Table of defect formation energy and maximum atomic spin moment for point defects in crystals that contain vanadium

We look at 15 point defects in crystals that contain vanadium in this table. The defect formation energy and maximum atomic spin moment were calculated with PBE, using GPAW 26.7.0.

```
crystal    crystal structure                                              defect  defect formation energy (eV)  max. spin moment of an atom (μB)
Cs3ScV2O8              P-3m1         Cs vacancy (12-fold site), cell of 27 atoms                         4.101                              0.06
Mg2VBiO6                Pnma                         V vacancy, cell of 39 atoms                        11.885                              0.32
VGaC2                    R3m  C vacancy (next to 1 Ga and 3 V), cell of 27 atoms                         1.442                              0.38
Hf2VAlO8                 I-4          Hf vacancy (site 1 of 2), cell of 23 atoms                        15.573                              0.43
VSbC2                    R3m                  V-on-Sb antisite, cell of 28 atoms                        -0.734                              0.53
NbVO5                     Cm  O vacancy (next to 1 Nb and 2 V), cell of 27 atoms                         2.221                              0.79
Rb4VS4                 P-43m                    S interstitial, cell of 37 atoms                         0.397                              0.81
LuVO4                 I4_1/a                    H interstitial, cell of 25 atoms                         0.713                              0.85
VCoSi           half-Heusler                  V-on-Co antisite, cell of 24 atoms                         4.143                              1.03
V4GeS8                 F-43m                         V vacancy, cell of 25 atoms                         2.903                              1.10
TaVRe2O8                Cmmm                        Re vacancy, cell of 23 atoms                         1.215                              1.29
NbVMo2O10               P4mm           O vacancy (next to 1 V), cell of 27 atoms                         2.905                              1.48
VCo2MoSi2              P-4m2                  Co-on-V antisite, cell of 24 atoms                         0.749                              1.72
Ta3VO8                  Cmmm           O vacancy (site 1 of 3), cell of 23 atoms                         5.722                              2.12
V2Mn2O7                 C2/m           O vacancy (2-fold site), cell of 32 atoms                         3.944                              4.17
```

In this table, the defect formation energy and the maximum atomic spin moment show no clear relation. Among the crystals that contain oxygen, 9 in all, the mean defect formation energy is 5.364 eV. Among the others it is 1.483 eV.

A note on the defects: they carry no charge, and their energies assume atoms are exchanged with the pure elements.